## Volume per atom and maximum zone-centre phonon frequency without LO shift for a set of crystals that contain ruthenium

For 15 crystals that contain ruthenium, the volume per atom and maximum zone-centre phonon frequency without LO shift were calculated with SevenNet-0 using SevenNet, and the results are collected in the table below.

```
crystal     structure  volume per atom (Å³)  max. phonon at Γ, no LO shift (cm⁻¹)
Pt2Ru3         I4/mmm                14.856                                 172.2
NiRu           P4/mmm                12.500                                 241.6
MnCo9PtRu        P3m1                11.400                                 253.2
Al4Ni2PtRu       R-3m                13.097                                 295.6
Ru4SiGe         P-6m2                13.852                                 301.9
NiRuSi4        P4/mmm                14.270                                 304.5
PtRuSiGe       Pmn2_1                15.191                                 323.0
NiPtRu2Si4         Pm                13.780                                 356.6
Ta3AlRu8          R3m                15.465                                 365.9
HgRuP2            R3m                21.240                                 383.6
Nb3RuCN2         I4mm                12.088                                 475.3
RuO2           rutile                10.800                                 627.3
Sr4RuSbO8        C2/m                14.884                                 630.6
Ca2HfRuO6        C2/m                12.485                                 737.7
RuWO5            I4mm                17.678                                 945.4
```

Of the crystals in the table, RuWO5 has the highest maximum zone-centre phonon frequency without LO shift (945.4 cm⁻¹) and Pt2Ru3 the lowest (172.2 cm⁻¹). For the crystals considered here, the maximum zone-centre phonon frequency without LO shift and the volume per atom vary largely independently of each other. Separating the 4 crystals that contain oxygen from the remainder gives mean values of the maximum zone-centre phonon frequency without LO shift of 735.2 cm⁻¹ and 315.8 cm⁻¹, respectively.